**Calculated surface energy and mean nearest-neighbour distance for films with (001) faces that contain silicon**

Each row holds one of 11 films with (001) faces that contain silicon, with its surface energy and mean nearest-neighbour distance as calculated by PET-OMAD-S in UPET.

| crystal | crystal structure | film | surface energy (J/m²) | mean nearest-neighbour distance (Å) |
|---|---|---|---|---|
| NbW2Si6(001) | C2/m | 13.5 Å | 2.715 | 2.547 |
| TiSi(001) | Pnma | 9.9 Å | 2.482 | 2.454 |
| Ru2SiGe(001) | P2_1 | 9.6 Å | 2.421 | 2.386 |
| HfPtSi(001) | Pnma | 11.3 Å | 2.396 | 2.534 |
| MoSi2(001) | I4/mmm | 11.7 Å | 2.385 | 2.549 |
| VSi2(001) | Fddd | 10.4 Å | 2.176 | 2.442 |
| WMo2Si6(001) | C222 | 6.6 Å | 1.964 | 2.525 |
| TiSi2(001) | Cmcm | 5.4 Å | 1.943 | 2.473 |
| PtSi(001) | Pnma | 8.9 Å | 1.679 | 2.411 |
| WSiGe(001) | C2/m | 12.1 Å | 1.568 | 2.590 |
| AlSiP3(001) | Pnma | 6.1 Å | 0.494 | 2.269 |

WSiGe(001) has the largest mean nearest-neighbour distance in the table, at 2.590 Å, and AlSiP3(001) has the smallest, at 2.269 Å. In these data, the surface energy does not follow the mean nearest-neighbour distance in any clear way.